Table of maximum zone-centre phonon frequency without LO shift, minimum optical phonon frequency and density for crystals of three elements

We calculate the maximum zone-centre phonon frequency without LO shift, minimum optical phonon frequency and density of 8 crystals of three elements. We use MACE-MPA-0+D3(BJ) and run the calculations in MACE. The table below shows the results.

| crystal | structure | max. phonon at Γ, no LO shift (cm⁻¹) | min. optical phonon at Γ (cm⁻¹) | density (g/cm³) |
|---|---|---|---|---|
| RbK5I6 | C2/m | 128 | 39 | 3.3 |
| HgCdSe2 | P3m1 | 171 | 23 | 6.7 |
| SrSnBr4 | P4/nmm | 208 | -35 | 4.5 |
| In4Se3S | Pm | 268 | 46 | 5.1 |
| Zr2SeS3 | P3m1 | 320 | 20 | 4.3 |
| LuGaO3 | R-3c | 708 | -127 | 9.0 |
| YAlO3 | R3m | 737 | -71 | 4.5 |
| TiSiO4 | P2 | 1097 | -81 | 2.3 |

In4Se3S has the highest minimum optical phonon frequency in the table, at 46 cm⁻¹. LuGaO3 has the lowest, at -127 cm⁻¹. Crystals with a higher minimum optical phonon frequency mostly have a lower maximum zone-centre phonon frequency without LO shift.

An exception is In4Se3S against HgCdSe2: In4Se3S has the higher minimum optical phonon frequency of the two (46 cm⁻¹ against 23 cm⁻¹), yet its maximum zone-centre phonon frequency without LO shift of 268 cm⁻¹ is higher than that of HgCdSe2 (171 cm⁻¹). Group the crystals. Those that contain oxygen (3 of them) average -93 cm⁻¹ in minimum optical phonon frequency. The remaining ones average 19 cm⁻¹.

Look for negative values in the phonon frequencies. Each one stands for an imaginary frequency, and any imaginary frequency tells us the structure is unstable in this form.